Using PBE+U as implemented in SIESTA 5.4.2, the effective electron mass and band gap were computed for 13 crystals that contain lead. The table summarizes these values. The atomic positions and cell shapes were optimized in advance with another method, PBE.

| crystal | electron mass (mₑ) | band gap (eV) |
|---|---|---|
| SrTi2PbO6 (Imm2) | 0.867 | 2.6 |
| ZrTi2Pb3O9 (Cmm2) | 0.351 | 2.5 |
| HfTiPb2O6 (P4mm) | 0.322 | 2.5 |
| HfTiPb2O6 (Pmm2) | 0.324 | 2.4 |
| ZrTiPb2O6 (Pmm2) | 0.335 | 2.4 |
| La2TiPbO6 (R-3) | 2.794 | 2.3 |
| ZrTiPb2O6 (Amm2) | 0.331 | 2.3 |
| HfTi2Pb3O9 (P4mm) | 1.024 | 2.2 |
| ZrSnPb2O6 (Pmm2) | 0.456 | 2.0 |
| Ti2SnPb3O9 (P4mm) | 0.502 | 1.1 |
| MgPbO3 (R3c) | 0.278 | 0.9 |
| SrSn2PbO6 (P4/mmm) | 0.186 | 0.7 |
| HfTiPb2Se6 (Pmm2) | 0.855 | 0.6 |

- The largest band gap in the table belongs to SrTi2PbO6 (2.6 eV), while HfTiPb2Se6 has the smallest (0.6 eV).
- The effective electron mass does not follow the band gap in any evident way here.
- If the table is divided into the 10 crystals that contain titanium and the others, the mean band gap of the two groups is 2.1 eV and 1.2 eV respectively.

Whether all of these crystals can be prepared is not something calculations of this kind can show. Some of them have so far been described only in theory.